**Crystals of space group C2/m: calculated shear modulus, Debye temperature and Poisson's ratio**

Here we present shear modulus, Debye temperature and Poisson's ratio for 14 crystals of space group C2/m, all calculated with MACE-MPA-0 in MACE.

| crystal | shear modulus (GPa) | elastic Debye temperature (K) | Poisson's ratio |
|---|---|---|---|
| LaY5Ta2O14 | 56 | 409.19 | 0.31 |
| Ni12Pd2Pt | 88 | 426.59 | 0.31 |
| In2Ag3BiO6 | 26 | 252.97 | 0.37 |
| NaScSn2O6 | 39 | 394.37 | 0.23 |
| Ta3AlC4 | 167 | 563.24 | 0.28 |
| NiPtRu2 | 122 | 412.52 | 0.30 |
| Zr2HfWS8 | 24 | 259.56 | 0.25 |
| Zr2Si3GeN8 | 114 | 717.30 | 0.28 |
| WMo3 | 122 | 417.79 | 0.33 |
| CsNdNi4As4 | 20 | 212.57 | 0.34 |
| Hf5NbC6 | 202 | 589.05 | 0.22 |
| BaSrCuO3 | 46 | 372.62 | 0.28 |
| NbWGe4 | 108 | 433.39 | 0.22 |
| GaIn2Te3 | 17 | 175.64 | 0.30 |

Crystals with a higher shear modulus tend to have a higher Debye temperature as well. An exception appears for NiPtRu2 and NbWGe4, where NiPtRu2 has the higher shear modulus (122 GPa against 108 GPa) but a lower Debye temperature (412.52 K against 433.39 K). Likewise, Ta3AlC4 combines a higher shear modulus than Zr2Si3GeN8 (167 GPa compared with 114 GPa) with a Debye temperature that is lower (563.24 K compared with 717.30 K). The Debye temperature is highest for Zr2Si3GeN8 (717.30 K) and lowest for GaIn2Te3 (175.64 K).